# Table: band gap, density and effective electron mass for crystals that contain oxygen

The table below lists the band gap, density and effective electron mass of 11 crystals that contain oxygen, which I calculated with PBE in VASP.

| crystal | structure | band gap (eV) | density (g/cm³) | electron mass (mₑ) |
|---|---|---|---|---|
| Si3CO8 | P3m1 | 5.0 | 2.02 | 0.6 |
| V2O5 | Cm | 1.4 | 3.42 | 5.1 |
| ZrSi2GeO8 | I-4 | 2.2 | 4.92 | 0.4 |
| Sc3Al2Ga2InO12 | R3 | 3.7 | 4.94 | 0.4 |
| ScInO3 | R-3c | 1.9 | 5.42 | 0.3 |
| VInO4 | Cmmm | 0.6 | 5.45 | 0.8 |
| ScGa3Cu4O8 | P-3m1 | 0.8 | 5.56 | 0.5 |
| CdSn2O5 | Cmcm | 0.4 | 6.06 | 0.2 |
| Zr4HfO10 | I4/m | 3.4 | 7.01 | 0.9 |
| ZrHf2SiO8 | Amm2 | 3.6 | 7.47 | 1.1 |
| LaLuO3 | P-3m1 | 3.3 | 8.24 | 1.6 |

If there is a connection between band gap and effective electron mass in these crystals, the table does not show it clearly. If we sort the table by band gap, CdSn2O5 comes at one end with 0.4 eV and Si3CO8 at the other with 5.0 eV. The 3 crystals that contain silicon have a mean band gap of 3.6 eV, the others one of 1.9 eV. I should mention that PBE usually gives band gaps smaller than the measured values.